We calculated minimum optical phonon frequency and effective electron mass for 15 crystals of space group Immm with PBE, using VASP 6.6.1, and put the results in the table below.

```
crystal    min. optical phonon at Γ (cm⁻¹)  electron mass (mₑ)
LiC                                    287               0.602
Sc2InN3                                130               0.417
Na2PtO2                                121               0.877
Sc4InN5                                113               0.311
Sc3In2N5                               105               0.473
Y2InN3                                  97               0.379
Lu2InN3                                 96               0.373
RbO                                     85               0.688
HfTiGe2O8                               84               0.454
Na3BrCl2                                79               0.375
Zr3GeO8                                 58               0.659
Rb2PtS2                                 53               0.723
Li2PdSe2                                12               0.284
Si3SnO8                               −125               0.331
Hf2GeO6                               −286               0.525
```

Of all the crystals listed, Na2PtO2 comes out with the largest effective electron mass, 0.877 mₑ, while Li2PdSe2 has the smallest, 0.284 mₑ. Between effective electron mass and minimum optical phonon frequency there's no clear relation in this table. Take the 5 crystals that contain indium: mean effective electron mass 0.391 mₑ. The others: mean effective electron mass 0.552 mₑ. Look for minus signs in the phonon column. A negative value here stands for an imaginary frequency, and that tells us the structure is not stable as it is.